The table below lists the formation energy, elastic constant C12 and linear thermal expansion coefficient at 300 K of 6 crystals that contain copper, all calculated with PBEsol in VASP.

\begin{tabular}{lrrr}
\hline
crystal & formation energy (eV/atom) & C12 (GPa) & linear thermal expansion at 300 K (×10⁻⁶/K) \\
\hline
Al2NiCu (P-6m2) & -0.314 & 91.6 & 14 \\
Al2CuAg (R3m) & -0.040 & 87.3 & 18 \\
AlCu2Ru (F-43m) & -0.145 & 173.9 & 11 \\
Al3Cu (I4/mmm) & -0.038 & 75.9 & 20 \\
Al3Cu2 (P-3m1) & -0.170 & 87.9 & 15 \\
CuInS2 (I-42d) & -0.512 & 64.7 & 7 \\
\hline
\end{tabular}

There is a clear tendency here for a higher formation energy to come with a larger linear thermal expansion coefficient at 300 K. AlCu2Ru and Al2NiCu go against this trend. AlCu2Ru has the higher formation energy (-0.145 eV/atom against -0.314 eV/atom), yet its linear thermal expansion coefficient at 300 K is smaller, at 11 ×10⁻⁶/K against 14 ×10⁻⁶/K. No crystal in the table exceeds the formation energy of Al3Cu, at -0.038 eV/atom, and none falls below that of CuInS2, at -0.512 eV/atom.